Computed values of band gap, lattice parameter a and density for crystals with the cubic perovskite structure

For 12 crystals with the cubic perovskite structure, the table gives the band gap, lattice parameter a and density as calculated with PBE in VASP. The column of mean atomic mass follows from the chemical formula and was not calculated.

| crystal | band gap (eV) | a (Å) | mean atomic mass (u) | density (g/cm³) |
|---|---|---|---|---|
| GaInO3 | 0.0 | 3.8531 | 46.51 | 6.75 |
| CdTiO3 | 0.0 | 3.8854 | 41.65 | 5.90 |
| LaCrO3 | 0.3 | 3.8980 | 47.78 | 6.70 |
| VPbO3 | 0.0 | 3.9003 | 61.23 | 8.57 |
| BaMnO3 | 0.3 | 3.9253 | 48.05 | 6.60 |
| NbPbO3 | 0.0 | 4.0815 | 69.62 | 8.50 |
| TaPbO3 | 0.0 | 4.0858 | 87.23 | 10.62 |
| HfGeO3 | 1.4 | 4.0953 | 59.82 | 7.23 |
| BaAgF3 | 0.3 | 4.5721 | 60.44 | 5.25 |
| TlSnF3 | 0.7 | 4.7129 | 76.02 | 6.03 |
| LiHgCl3 | 0.0 | 5.2960 | 62.78 | 3.51 |
| NaHgCl3 | 0.0 | 5.3083 | 65.99 | 3.66 |

The lattice parameter a ranges from 3.8531 Å for GaInO3 to 5.3083 Å for NaHgCl3. A higher mean atomic mass is, for the most part, accompanied by a larger lattice parameter a. The tendency does not hold for TaPbO3 and LiHgCl3. Although TaPbO3 has a higher mean atomic mass (87.23 u, compared with 62.78 u), its lattice parameter a is smaller: 4.0858 Å against 5.2960 Å. The tendency also fails for NbPbO3 and BaAgF3. Of the two, NbPbO3 has the higher mean atomic mass, at 69.62 u against 60.44 u, while its lattice parameter a (4.0815 Å) is smaller than that of BaAgF3 (4.5721 Å). The series VPbO3 3.9003 Å, NbPbO3 4.0815 Å, TaPbO3 4.0858 Å replaces one element by the next one down its group, and each replacement raises the lattice parameter a. A mean lattice parameter a of 3.9656 Å is found for the 8 crystals that contain oxygen, compared with 4.9723 Å for the rest.